For 6 films with (001) faces, I calculated the electron affinity, band gap and ionisation energy with PBE+D3(BJ) in CP2K 2026.2. The results are in the table below. The crystal structures had been relaxed beforehand with PBE.

| crystal | crystal structure | film | electron affinity (eV) | band gap (eV) | ionisation energy (eV) |
|---|---|---|---|---|---|
| Rb5H4Cl(001) | I4/mmm | 6.2 Å | 0.7 | 2.892 | 3.584 |
| Mg2ZnO3(001) | Immm | 4.5 Å | 3.5 | 0.404 | 3.912 |
| KSbS2(001) | C2/c | 5.9 Å | 3.5 | 1.508 | 4.964 |
| CsGaS2(001) | C2/c | 8.3 Å | 2.6 | 2.569 | 5.206 |
| MgSiO3(001) | C2/m | 5.6 Å | 3.9 | 2.644 | 6.554 |
| MgGeO3(001) | C2/c | 10.3 Å | 4.7 | 1.984 | 6.728 |

There is a general tendency for the electron affinity to be larger where the ionisation energy is higher. An exception can be seen in CsGaS2(001), whose ionisation energy (5.206 eV) is higher than that of Mg2ZnO3(001) (3.912 eV), while its electron affinity (2.6 eV) is smaller than that of Mg2ZnO3(001) (3.5 eV).